### Computed density, mean nearest-neighbour distance and formation energy for crystals of three elements

The density, mean nearest-neighbour distance and formation energy of 13 crystals of three elements were calculated with optB86b-vdW in VASP, and the results are collected in the following table. The mean atomic mass is not a result of the calculations but follows directly from the chemical formula.

```
crystal   structure  mean atomic mass (u)  density (g/cm³)  mean nearest-neighbour distance (Å)  formation energy (eV/atom)
Re2TeSe3      P-3m1                   123              9.6                                2.561                      0.0006
ScBN2         P-6m2                    21              3.2                                1.858                     -0.0562
B4As3P           Cm                    37              4.7                                2.023                     -0.1015
SrSi2Sn2      P-3m1                    76              4.7                                2.809                     -0.1473
ZnGa2Ni       P-3m1                    66              6.9                                2.422                     -0.1547
Ir4SiGe        R-3m                   145             15.6                                2.443                     -0.1928
TaAg2Pt2         Cm                   157             16.1                                2.749                     -0.2544
NiIrGe2      Pmc2_1                    99             11.1                                2.409                     -0.3236
Bi4TeSe5         Cm                   136              7.5                                2.934                     -0.3535
ZrV2H4       I4_1/a                    28              5.7                                1.825                     -0.3549
Ti5C2N3       P-6m2                    31              5.0                                2.158                     -1.0569
Y3ScO         Pm-3m                    66              4.8                                2.613                     -1.2368
LuZrN2         R-3m                    74              9.8                                2.306                     -2.0372
```

No crystal in the table exceeds the formation energy of Re2TeSe3 (0.0006 eV/atom), and none falls below that of LuZrN2 (-2.0372 eV/atom). Within this set, the formation energy gives no useful indication of the density.